Table of density and volume per atom for crystals that contain copper

This table holds calculated density and volume per atom for 13 crystals that contain copper. The method was PBEsol, run in VASP. The column of mean atomic mass is not output of the calculations. It is taken from the formula.

| crystal | structure | density (g/cm³) | volume per atom (Å³) | mean atomic mass (u) |
|---|---|---|---|---|
| Al2Cu | P6/mmm | 4.29 | 15.2 | 39.2 |
| LaAl2Cu3 | Cmmm | 6.42 | 16.5 | 63.9 |
| CuO | rock salt | 7.25 | 9.1 | 39.8 |
| CuBiSeO | P4/nmm | 9.03 | 16.9 | 91.9 |
| CuPt | R-3m | 16.00 | 13.4 | 129.3 |
| Al3Cu | P4/mmm | 4.08 | 14.7 | 36.1 |
| Cu2O | Pn-3m | 6.27 | 12.6 | 47.7 |
| Cu3SbS4 | I-42m | 4.81 | 19.0 | 55.1 |
| CuI | P4/nmm | 6.07 | 26.1 | 95.2 |
| ZnCu | zinc blende | 5.33 | 20.1 | 64.5 |
| CaCu2S2 | P-3m1 | 4.63 | 16.6 | 46.3 |
| Cu3AsSe4 | I-42m | 5.74 | 21.0 | 72.7 |
| CuPt | P4/nmm | 16.22 | 13.2 | 129.3 |

Crystals with a higher mean atomic mass mostly have a higher density as well. ZnCu and CuO break the tendency. With 64.5 u, the mean atomic mass of ZnCu is higher than the 39.8 u of CuO. Its density, 5.33 g/cm³, is lower than the 7.25 g/cm³ of CuO. Density is mean atomic mass divided by volume per atom. ZnCu has the higher mean atomic mass. Its volume per atom is also larger, 20.1 Å³ against 9.1 Å³ for CuO. The volume difference is large enough to make ZnCu the less dense crystal. CuPt (P4/nmm) has the highest density in the table, at 16.22 g/cm³. Al3Cu has the lowest, at 4.08 g/cm³.